Computed change in volume per atom, distance to the site's neighbours and density of states near the Fermi level across point defects in crystals that contain silver

We ran r2SCAN calculations in VASP 6.6.1 for 8 point defects in crystals that contain silver, and the table shows the resulting change in volume per atom, distance to the site's neighbours and density of states near the Fermi level.

```
crystal,crystal structure,defect,change in volume (%),mean distance to neighbours (Å),DOS within 0.4 eV of the Fermi level (states/eV per atom)
In3Ag12Au,Pmmm,8.33% Cd,1.131,2.9733,0.3
Ag2Pt3,C2/m,12.5% Cd,0.587,2.8488,0.7
Ag,R-3m,8.33% Au,0.145,2.9075,0.3
Cu2AgSn,P-6m2,"Cd-doped, cell of 32 atoms",0.022,2.7162,0.4
InCu2Ag3,P-6m2,"Pd-doped, cell of 24 atoms",-0.839,2.8999,0.3
AgBiTe2,R-3m,"P-doped, cell of 28 atoms",-2.080,2.7779,0.3
SrAg2Si2,I4/mmm,25% Cu,-3.554,2.5007,0.3
Ag5Pb2O6,P-31m,16.7% Al,-4.478,1.9558,0.1
```

Crystals with a larger distance to the site's neighbours tend to have a larger change in volume per atom as well, though not in every case. An example that goes the other way: the distance to the site's neighbours of Ag with 8.33% Au (2.9075 Å) is larger than that of Ag2Pt3 with 12.5% Cd (2.8488 Å), and still Ag with 8.33% Au has a smaller change in volume per atom, 0.145 % compared with 0.587 %.